## Films with (010) faces that contain oxygen: electron affinity, band gap and ionisation energy

We calculated the electron affinity, band gap and ionisation energy for 15 films with (010) faces that contain oxygen using HSE06@PBE in GPAW, and the results are gathered in the table. The crystal structures were relaxed beforehand with PBE, a different method from the one used for the values here.

| crystal | crystal structure | film | electron affinity (eV) | band gap (eV) | ionisation energy (eV) |
|---|---|---|---|---|---|
| ZrHfO4(010) | Cmmm | 13.8 Å | 3.155 | 5.45 | 8.6 |
| ZrGeO4(010) | Cmmm | 13.5 Å | 5.694 | 3.01 | 8.7 |
| MgZn3O4(010) | Cm | 6.6 Å | 3.943 | 3.47 | 7.4 |
| Li2AlGaO4(010) | C2/m | 7.2 Å | 2.931 | 4.23 | 7.2 |
| PbCO3(010) | Pnma | 7.9 Å | 2.853 | 5.26 | 8.1 |
| NbBiO4(010) | P2/c | 17.2 Å | 3.770 | 3.92 | 7.7 |
| In2O3(010) | Pbcn | 5.6 Å | 5.701 | 1.89 | 7.6 |
| Li2ZrO3(010) | C2/c | 4.5 Å | 2.221 | 3.64 | 5.9 |
| AlInO3(010) | Cc | 6.1 Å | 4.093 | 3.60 | 7.7 |
| GeSnO4(010) | Pmn2_1 | 9.3 Å | 6.482 | 3.00 | 9.5 |
| HfGeO4(010) | Cmmm | 6.7 Å | 5.144 | 3.67 | 8.8 |
| Ca2PbO4(010) | Pbam | 9.9 Å | 3.512 | 2.78 | 6.3 |
| LiNO2(010) | Imm2 | 12.9 Å | 4.497 | 3.81 | 8.3 |
| Ta2O5(010) | Pmmn | 19.7 Å | 3.937 | 2.90 | 6.8 |
| ZrO2(010) | P2_1/c | 7.9 Å | 1.351 | 3.58 | 4.9 |

The highest ionisation energy in the table belongs to GeSnO4(010), at 9.5 eV. At the other end, ZrO2(010) has the lowest ionisation energy, at 4.9 eV. As a rough rule in this set, the larger the electron affinity, the higher the ionisation energy, with some pairs breaking the pattern. A case that breaks the pattern is In2O3(010). Its electron affinity of 5.701 eV is larger than the 3.155 eV of ZrHfO4(010), and yet its ionisation energy, at 7.6 eV, is lower than the 8.6 eV of ZrHfO4(010). Averaged over the 3 crystals that contain germanium, the ionisation energy is 9.0 eV, compared with 7.2 eV for the rest.